### Table: change in volume per atom and distance to the site's neighbours, point defects in crystals that contain copper

Calculated change in volume per atom and distance to the site's neighbours for 10 point defects in crystals that contain copper (r2SCAN, the unnamed code).

```
crystal      crystal structure                      defect  change in volume (%)  mean distance to neighbours (Å)
InCuSe2                  I-42d  Br-doped, cell of 32 atoms                  2.04                            2.826
Cu3BiSe4                 I-42m   W-doped, cell of 32 atoms                 -1.85                            2.374
Cu2HgSnSe4               I-42m                    12.5% Mn                  2.02                            2.537
Al2CuAgTe4               I-42m  Zn-doped, cell of 32 atoms                 -0.29                            2.652
Al3NiCu                   P3m1  Pd-doped, cell of 45 atoms                  1.08                            2.608
InCu7O4                   C2/m   F-doped, cell of 24 atoms                 -1.41                            2.068
Cu2AuPd6Sn3               Pmmm                      25% Ga                  1.50                            2.825
Sr2Cu6P5                I4/mmm                      10% As                  1.28                            2.508
GaCuHg2Te4                 I-4  Mg-doped, cell of 40 atoms                  2.22                            2.785
CuInS2                   I-42d  Sb-doped, cell of 32 atoms                  1.31                            2.651
```

The change in volume per atom broadly follows the distance to the site's neighbours: a larger distance to the site's neighbours usually comes with a larger change in volume per atom. Zn-doped Al2CuAgTe4 goes against this: its distance to the site's neighbours is larger than that of Cu2HgSnSe4 with 12.5% Mn (2.652 Å against 2.537 Å), yet its change in volume per atom of -0.29 % is smaller than the 2.02 % of Cu2HgSnSe4 with 12.5% Mn. Of all entries, Br-doped InCuSe2 shows the largest distance to the site's neighbours (2.826 Å) and F-doped InCu7O4 the smallest (2.068 Å).